Table of band gaps for crystals of space group Cm that contain oxygen

We ran PBEsol calculations in Quantum ESPRESSO on 14 crystals of space group Cm that contain oxygen, and the table shows the resulting band gaps. The geometries were taken from an earlier relaxation with PBE. The mean atomic mass is not a result of the calculations but follows directly from the chemical formula.

| crystal | band gap (eV) | mean atomic mass (u) |
|---|---|---|
| Sc2AlGaO6 | 2.739 | 28.26 |
| ScGaO3 | 2.698 | 32.54 |
| ZrHfPb2O6 | 2.977 | 78.01 |
| HfTi3O8 | 2.762 | 37.51 |
| ScAl3O6 | 4.273 | 22.19 |
| MgZn2O3 | 1.318 | 33.84 |
| AlGa2InO6 | 1.557 | 37.72 |
| Hf2SiGeO8 | 4.339 | 48.81 |
| SrZr2PbO6 | 3.408 | 57.33 |
| AlInO3 | 1.828 | 37.96 |
| AlGa3O6 | 2.364 | 33.21 |
| Sc2GaInO6 | 3.120 | 37.04 |
| Sc3AlO6 | 3.649 | 25.78 |
| Al3InO6 | 2.967 | 29.18 |

- We could not find any clear connection between the mean atomic mass and the band gap in these crystals.
- Looking at the band gap, the values span from 1.318 eV for MgZn2O3 to 4.339 eV for Hf2SiGeO8.
- A similar mean atomic mass does not guarantee a similar band gap, as AlGa2InO6 and Sc2GaInO6 show. Their mean atomic mass values are 37.72 u and 37.04 u, but their band gap values are 1.557 eV and 3.120 eV.